Calculations with mBJ, carried out in VASP, provided the gap between filled and empty levels and maximum atomic spin moment of the 10 bismuth-doped crystals given in the table. Structural relaxation was carried out with r2SCAN before the calculations reported here.

```
crystal     crystal structure                      defect  gap between filled and empty levels (eV)  max. spin moment of an atom (μB)
MgCd2Te2Se               P3m1  Bi-doped, cell of 24 atoms                                       0.5                              0.49
Si3Ge3N8                   R3  Bi-doped, cell of 28 atoms                                       0.6                              0.27
ZnAlGaS4                  I-4  Bi-doped, cell of 35 atoms                                       1.0                              0.48
Sr2ZnN2                I4/mmm  Bi-doped, cell of 25 atoms                                       0.7                              0.30
SiGe3O8                    P2  Bi-doped, cell of 24 atoms                                       0.0                              0.21
Si3GeO8                  Cmmm  Bi-doped, cell of 24 atoms                                       0.5                              0.21
SiSn6O8                 F-43m  Bi-doped, cell of 30 atoms                                       0.4                              0.48
BeSe              zinc blende  Bi-doped, cell of 54 atoms                                       0.0                              0.46
Si5GeN8                   I-4  Bi-doped, cell of 56 atoms                                       0.9                              0.17
TiSnO3                   P4mm  Bi-doped, cell of 30 atoms                                       0.0                              0.27
```

A systematic dependence of the gap between filled and empty levels on the maximum atomic spin moment cannot be identified from these data. A mean maximum atomic spin moment of 0.21 μB is obtained for the 4 crystals that contain germanium, compared with 0.41 μB for the rest.